A comparison of volume per atom, transverse speed of sound and Young's modulus among crystals of space group Pmc2_1

For each of 12 crystals of space group Pmc2_1, we calculated the volume per atom, transverse speed of sound and Young's modulus with MACE-MPA-0, using MACE 0.3.16.

| crystal | volume per atom (Å³) | transverse speed of sound (km/s) | Young's modulus (GPa) |
|---|---|---|---|
| AlGaBi2 | 33.04 | 1.62 | 45.37 |
| YNbO4 | 12.81 | 3.16 | 138.94 |
| ZrGeO4 | 12.09 | 3.10 | 130.90 |
| NbWSi2 | 14.85 | 2.76 | 191.15 |
| ScTaGa2Ag2 | 17.77 | 2.08 | 105.93 |
| HfWO5 | 17.96 | 1.89 | 52.05 |
| TaInSeS | 23.08 | 1.68 | 54.37 |
| Ni2SiGe | 12.87 | 3.08 | 174.47 |
| BaSc2ZrO6 | 13.14 | 3.53 | 170.91 |
| InBPN | 14.45 | 2.29 | 70.41 |
| NiIrSiGe | 14.09 | 2.57 | 181.47 |
| ZrHfSiC | 14.45 | 3.03 | 209.04 |

In this set, a higher transverse speed of sound generally comes with a smaller volume per atom, although the relation is not strict. The trend has exceptions. BaSc2ZrO6 has a higher transverse speed of sound than ZrGeO4 (3.53 km/s against 3.10 km/s), yet its volume per atom, 13.14 Å³, is larger than that of ZrGeO4, 12.09 Å³. Of all the crystals in the table, AlGaBi2 has the largest volume per atom (33.04 Å³) and ZrGeO4 has the smallest volume per atom (12.09 Å³).